# Exercise: elastic constant C11, bulk modulus and elastic constant C44 for a set of crystals that contain niobium

Using MACE with MACE-MPA-0, the elastic constant C11, bulk modulus and elastic constant C44 were calculated for each of 15 crystals that contain niobium, and the table records the results.

| crystal | C11 (GPa) | bulk modulus (GPa) | C44 (GPa) |
|---|---|---|---|
| HfNb3N4 (Pm-3m) | 581 | 311.44 | 29 |
| ZrNb5CN5 (P4mm) | 457 | 291.64 | 44 |
| Zr6NbN7 (R-3m) | 404 | 256.49 | 146 |
| ZrNbSi2O8 (I-4) | 397 | 219.70 | 88 |
| LiNbO3 (cubic perovskite) | 375 | 177.39 | 54 |
| NbAlN (P31m) | 349 | 227.58 | 69 |
| TiNbO4 (P4/mmm) | 325 | 240.09 | 14 |
| Nb2Si3C5 (R3m) | 296 | 186.31 | 10 |
| TiNbRh4 (F-43m) | 285 | 212.88 | 101 |
| TaNbP2 (P-6m2) | 282 | 186.62 | 143 |
| TiNbNi4 (F-43m) | 281 | 191.43 | 93 |
| Nb3CoAgMo3 (R3) | 273 | 185.28 | 89 |
| TiNbCu4 (F-43m) | 218 | 145.47 | 58 |
| BaNbAsO6 (P312) | 190 | 89.27 | 31 |
| NbCd3 (Cu3Au type) | 141 | 102.55 | 80 |

Of all entries, HfNb3N4 had the highest bulk modulus (311.44 GPa) and BaNbAsO6 the lowest bulk modulus (89.27 GPa). The table showed a tendency for the bulk modulus to be higher in crystals whose elastic constant C11 was higher. This did not hold for LiNbO3 and TiNbRh4. Although the elastic constant C11 was higher for LiNbO3 (375 GPa) than for TiNbRh4 (285 GPa), the bulk modulus of LiNbO3 (177.39 GPa) was lower than that of TiNbRh4 (212.88 GPa). Taking only the 4 crystals that contain nitrogen, we obtained a mean bulk modulus of 271.79 GPa, compared with 176.09 GPa for all others.